The table lists lattice parameter a and formation energy for 20 crystals of the CsCl type, all computed with MACE-MPA-0 in MACE.

| crystal | a (Å) | formation energy (eV/atom) |
|---|---|---|
| BaCu | 3.965 | 0.064 |
| CaTl | 3.900 | -0.451 |
| ZrPt | 3.362 | -0.924 |
| ZrPd | 3.359 | -0.591 |
| ScPt | 3.295 | -1.232 |
| ZrCu | 3.271 | -0.109 |
| NbPt | 3.266 | -0.320 |
| AgMo | 3.246 | 0.963 |
| AgW | 3.222 | 1.165 |
| TaV | 3.155 | 0.019 |
| MgRh | 3.134 | -0.475 |
| LiAu | 3.134 | -0.544 |
| NbCu | 3.123 | 0.179 |
| RuRe | 3.093 | 0.548 |
| AlPt | 3.078 | -0.926 |
| TaCo | 3.060 | -0.104 |
| CoPt | 3.016 | 0.079 |
| AlIr | 3.010 | -0.956 |
| NiPt | 3.002 | -0.007 |
| AlCu | 2.980 | -0.153 |

In this set, the lattice parameter a shows no clear trend with the formation energy. The formation energy ranges from -1.232 eV/atom for ScPt to 1.165 eV/atom for AgW. Mean formation energy: -0.678 eV/atom for the 3 crystals that contain aluminium, -0.102 eV/atom for the others.